The following table gives mean nearest-neighbour distance, minimum optical phonon frequency and maximum zone-centre phonon frequency without LO shift for 9 crystals of space group P6/mmm. The values were obtained from PET-OMAD-S calculations performed with UPET.

| crystal | mean nearest-neighbour distance (Å) | min. optical phonon at Γ (cm⁻¹) | max. phonon at Γ, no LO shift (cm⁻¹) |
|---|---|---|---|
| LaLuRu6Si4 | 2.531 | -102.1 | 467.2 |
| CaHg5 | 3.031 | -32.9 | 156.8 |
| LaHg2 | 3.072 | 44.4 | 107.7 |
| LiC6 | 1.563 | 230.9 | 1399.5 |
| ZrCo3B2 | 2.167 | 141.4 | 654.6 |
| InH2Cl | 2.228 | -51.2 | 824.6 |
| BaPd5 | 2.761 | 63.5 | 234.4 |
| NbAu2 | 2.686 | 49.5 | 177.1 |
| LiCdC12 | 1.670 | -27.6 | 1479.2 |

Maximum zone-centre phonon frequency without LO shift and mean nearest-neighbour distance broadly run against each other in this set, with a higher maximum zone-centre phonon frequency without LO shift usually matched by a smaller mean nearest-neighbour distance. InH2Cl and ZrCo3B2 run against this tendency. The maximum zone-centre phonon frequency without LO shift of InH2Cl is higher (824.6 cm⁻¹ against 654.6 cm⁻¹), yet its mean nearest-neighbour distance is larger (2.228 Å against 2.167 Å). Of all entries, the mean nearest-neighbour distance is largest for LaHg2, at 3.072 Å, and smallest for LiC6, at 1.563 Å. In the table of phonon frequencies, a negative value denotes an imaginary frequency. Its presence indicates that the structure is not stable in this form.